The table below lists the band gap and density of 19 crystals of 5 elements, all calculated with rVV10 in the unnamed code.

| crystal | structure | band gap (eV) | density (g/cm³) |
|---|---|---|---|
| Hg3BiSbS2Cl8 | Cm | 2.656 | 5.204 |
| HgH4C3NF2 | P-1 | 2.179 | 4.383 |
| ZnH10C10N2Cl4 | P2_1/c | 2.111 | 1.827 |
| Cu2C2SN2O | Pm | 1.862 | 2.932 |
| H2C9S2Br2N2 | P-1 | 1.274 | 2.484 |
| H2C9S2N2Cl2 | P-1 | 1.137 | 1.992 |
| H5SeC9ClO | P-1 | 1.075 | 2.109 |
| Li3AlGa2Se3S3 | Cm | 0.602 | 3.929 |
| Sn3Pb3Te3SeS2 | Cm | 0.275 | 6.696 |
| ZrHf2Te2Se2S2 | C2 | 0.180 | 6.215 |
| Ta2Nb2Te3Se2S3 | P3m1 | 0.000 | 6.919 |
| W2Sn2TeSe3S4 | P3m1 | 0.000 | 6.614 |
| Ti3WTe2Se5S | P3m1 | 0.000 | 6.011 |
| Ta2WTe2Se2S2 | P3m1 | 0.000 | 8.064 |
| Nb2WTe2Se2S2 | P3m1 | 0.000 | 6.674 |
| W2Sn2Te3SeS4 | P3m1 | 0.000 | 6.646 |
| Ta2W2Te3Se2S3 | P3m1 | 0.000 | 8.270 |
| GaGeSnSbTe5 | P3m1 | 0.000 | 6.051 |
| LiInAu2B4C4 | P-3m1 | 0.000 | 7.099 |

On the whole, the band gap and the density move in opposite directions: where the band gap is larger, the density is usually lower. One exception is Sn3Pb3Te3SeS2. Its band gap of 0.275 eV is larger than the 0.000 eV of Ti3WTe2Se5S, but its density, at 6.696 g/cm³, is higher than that of Ti3WTe2Se5S, at 6.011 g/cm³.

A further exception appears with Hg3BiSbS2Cl8 and H2C9S2N2Cl2. The band gap of Hg3BiSbS2Cl8 is larger, at 2.656 eV compared with 1.137 eV for H2C9S2N2Cl2, but its density, 5.204 g/cm³, is higher than that of H2C9S2N2Cl2, which is 1.992 g/cm³. The 5 crystals that contain hydrogen have a mean density of 2.559 g/cm³, while the rest average 6.237 g/cm³. No crystal here exceeds Ta2W2Te3Se2S3 in density, which reaches 8.270 g/cm³, and none falls below ZnH10C10N2Cl4, at 1.827 g/cm³.